**Sheets that contain selenium: band gap and mean nearest-neighbour distance**

For 19 sheets that contain selenium, band gap and mean nearest-neighbour distance were calculated with rev-vdW-DF2 using VASP 6.6.1. The results are listed below.

```
crystal                            form  band gap (eV)  mean nearest-neighbour distance (Å)
In6Se5S                        2 layers          0.948                                2.639
Sn3Se5S                    single layer          0.790                                2.678
PtSn2Se5S                  single layer          0.922                                2.578
GaAsTeSe2                  single layer          0.000                                2.641
PtSnP2Se6                      2 layers          0.802                                2.303
Ge6Sn2Se5S3                    2 layers          0.938                                2.542
GeBi2Te3Se         parallel, Te over Se          0.000                                3.000
Pb4TeSe2S                  single layer          1.199                                2.831
InSbTe2Se                      2 layers          0.145                                2.949
CaSnTeSe2                  single layer          0.000                                2.842
MoSe2        parallel, Se over a hollow          1.170                                2.538
HgPbSe2                        3 layers          0.000                                2.733
NbCrSe4                    single layer          0.000                                2.516
BiSb3Te5Se                 single layer          0.751                                2.968
Pd2TeSe3                       2 layers          0.525                                2.486
SnAsSe3                    single layer          0.645                                2.504
HfPt3Te4Se4                    2 layers          0.000                                2.616
GeSnSe4                        2 layers          0.000                                2.630
MoSeS                          4 layers          0.000                                2.455
```

Mean band gap is 0.799 eV for the 6 crystals that contain sulfur and 0.311 eV for the rest. Knowing band gap gives no clear indication of mean nearest-neighbour distance for these crystals.